Calculated net spin moments per atom for crystals that contain manganese

In this experiment 8 crystals that contain manganese were calculated with PBE+U in Quantum ESPRESSO, and their net spin moments per atom are set out below. Before these calculations, all structures were relaxed with PBEsol. The column of mean atomic mass derives from the formula alone, not from the calculations.

| crystal | structure | net moment per atom (μB) | mean atomic mass (u) |
|---|---|---|---|
| LiMnPO4 | P-42_1m | 0.714 | 22 |
| LiMnPO4 | I-4 | 0.714 | 22 |
| LiMnPO4 | P-42c | 0.714 | 22 |
| MnCd2S3 | Imm2 | 0.833 | 63 |
| Li2MnF6 | P4_2/mnm | 0.333 | 20 |
| MnCdTe2 | P3m1 | 1.250 | 106 |
| LiMn3CrO8 | P-1 | 0.000 | 27 |
| MnCdS2 | P3m1 | 1.250 | 58 |

For the 3 crystals that contain cadmium, the mean net spin moment per atom comes to 1.111 μB. The remaining crystals average 0.495 μB. Sorting the table by mean atomic mass shows the net spin moment per atom increasing for the most part. LiMn3CrO8 and LiMnPO4 (P-42_1m) do not fit the pattern. With 27 u, LiMn3CrO8 has a higher mean atomic mass than LiMnPO4 (P-42_1m) with 22 u, yet the net spin moment per atom of LiMn3CrO8 (0.000 μB) is smaller than that of LiMnPO4 (P-42_1m) (0.714 μB).